# Results for titanium vacancies: maximum shift of a host atom, defect formation energy and density of states near the Fermi level

This table contains 15 titanium vacancies together with their maximum shift of a host atom, defect formation energy and density of states near the Fermi level. None of the values were taken from elsewhere, since I calculated all of them with PBE in VASP 6.6.1.

| crystal | crystal structure | defect | max. shift of a host atom (Å) | defect formation energy (eV) | DOS within 0.4 eV of the Fermi level (states/eV per atom) |
|---|---|---|---|---|---|
| ZrTiC2 | R-3m | Ti vacancy, cell of 27 atoms | 0.12 | 8.8 | 0.292 |
| TiIrO4 | I-4m2 | Ti vacancy, cell of 29 atoms | 0.40 | 8.3 | 0.582 |
| Ti2TaNbC4 | P2/m | Ti vacancy (site 2 of 2), cell of 31 atoms | 0.10 | 6.3 | 0.273 |
| TiBeB | P-6m2 | Ti vacancy, cell of 23 atoms | 0.17 | 5.6 | 0.488 |
| Ti3Al2Mo3C4 | P3m1 | Ti vacancy (site 1 of 3), cell of 47 atoms | 0.06 | 5.1 | 0.466 |
| HfTiB2 | P2_1/m | Ti vacancy, cell of 31 atoms | 0.10 | 4.7 | 0.558 |
| Ti2C | Fd-3m | Ti vacancy, cell of 23 atoms | 0.07 | 3.8 | 0.721 |
| ZrTiN | Pmn2_1 | Ti vacancy, cell of 23 atoms | 0.16 | 3.6 | 0.650 |
| HfTi2N3 | P-3m1 | Ti vacancy, cell of 23 atoms | 0.11 | 3.1 | 0.344 |
| ZrHfTiN3 | P3m1 | Ti vacancy, cell of 23 atoms | 0.10 | 3.0 | 0.304 |
| TiNb2CN2 | P-3m1 | Ti vacancy, cell of 23 atoms | 0.10 | 2.7 | 0.341 |
| ZrTiN2 | Amm2 | Ti vacancy (site 1 of 3), cell of 23 atoms | 0.13 | 2.5 | 0.334 |
| TiTaSi2 | Cmmm | Ti vacancy, cell of 31 atoms | 0.12 | 2.3 | 0.583 |
| TiSi2 | Fddd | Ti vacancy, cell of 35 atoms | 0.13 | 2.2 | 0.426 |
| Hf3TiN4 | Pm-3m | Ti vacancy, cell of 31 atoms | 0.10 | 1.7 | 0.358 |

For these crystals, knowing the maximum shift of a host atom does not tell me much about the density of states near the Fermi level. At the top of the range for maximum shift of a host atom is the Ti vacancy in TiIrO4 with 0.40 Å, and at the bottom is the Ti vacancy in Ti3Al2Mo3C4 with 0.06 Å.

I treated the defects as neutral, and the defect energies are given for exchange of atoms with the pure elements.